**Crystals of space group P-6 compared by formation energy, volume per atom and density of states near the Fermi level**

None of the values in this table are measured. The formation energy, volume per atom and density of states near the Fermi level of these 8 crystals of space group P-6 come from PBE calculations carried out in SIESTA.

| crystal | formation energy (eV/atom) | volume per atom (Å³) | DOS within 0.2 eV of the Fermi level (states/eV per atom) |
|---|---|---|---|
| Ba2CuS3 | -1.216 | 34.651 | 0.68 |
| Sr2CuS3 | -1.201 | 31.026 | 0.67 |
| CuPb2S3 | -0.217 | 29.824 | 0.75 |
| CaCdGeSe3 | -0.712 | 27.747 | 0.49 |
| LiMgPt4 | -0.528 | 15.227 | 0.49 |
| Ni3Pt3Si2Ge | -0.547 | 13.344 | 0.26 |
| Ni3Pd3Si2Ge | -0.559 | 13.207 | 0.27 |
| Ni3Ir3Si2Ge | -0.420 | 12.839 | 0.57 |

A higher density of states near the Fermi level usually goes with a larger volume per atom in this table. This is a tendency, and it has exceptions. A counterexample is Ni3Ir3Si2Ge, which has a higher density of states near the Fermi level than Ni3Pt3Si2Ge (0.57 states/eV per atom against 0.26 states/eV per atom) and still a volume per atom that is smaller (12.839 Å³ against 13.344 Å³). If we sort the table by volume per atom, Ba2CuS3 comes out on top with 34.651 Å³ and Ni3Ir3Si2Ge at the bottom with 12.839 Å³. Averaged over the 3 crystals that contain sulfur, the volume per atom is 31.834 Å³, compared with 16.473 Å³ for the remaining ones.